**On the distance to the site's neighbours and substitution energy of sodium-doped crystals**

The table below collects the distance to the site's neighbours and substitution energy of 12 sodium-doped crystals, all of them calculated with SevenNet-0 in SevenNet.

```
crystal     crystal structure                      defect  mean distance to neighbours (Å)  substitution energy (eV)
TaNbVN3                  P3m1  Na-doped, cell of 24 atoms                             2.28                      1.50
GeO2                 P4_2/mnm  Na-doped, cell of 48 atoms                             2.15                      7.31
Ta2O5                    C2/c  Na-doped, cell of 28 atoms                             2.30                     10.81
Ca2ZnP2                I4/mmm  Na-doped, cell of 25 atoms                             3.02                      2.05
IrO2                 P4_2/mnm  Na-doped, cell of 24 atoms                             2.18                     -0.66
CaSi2                    R-3m  Na-doped, cell of 24 atoms                             3.10                      1.11
AlGaCu2O4               P-3m1  Na-doped, cell of 32 atoms                             2.08                     -0.88
ZrHfCN                   P3m1  Na-doped, cell of 36 atoms                             2.45                      3.87
LiNbO3                    R3c  Na-doped, cell of 40 atoms                             2.34                      0.58
AuSn                NiAs type  Na-doped, cell of 32 atoms                             3.03                     -0.59
Mg2Al3GaO8               C2/m  Na-doped, cell of 28 atoms                             2.18                      4.32
Cu2ZnSnS4                 I-4  Na-doped, cell of 32 atoms                             2.60                      0.09
```

- The substitution energies range from -0.88 eV for Na-doped AlGaCu2O4 up to 10.81 eV for Na-doped Ta2O5.
- As far as this set of crystals is concerned, the distance to the site's neighbours gives no clear indication of the substitution energy.
- Na-doped GeO2, with a distance to the site's neighbours of 2.15 Å, and Na-doped IrO2, with 2.18 Å, are hardly to be told apart by this measure, but their substitution energies, 7.31 eV and -0.66 eV, are clearly different.

The defects considered here are neutral, and their energies refer to atoms exchanged with the pure elements.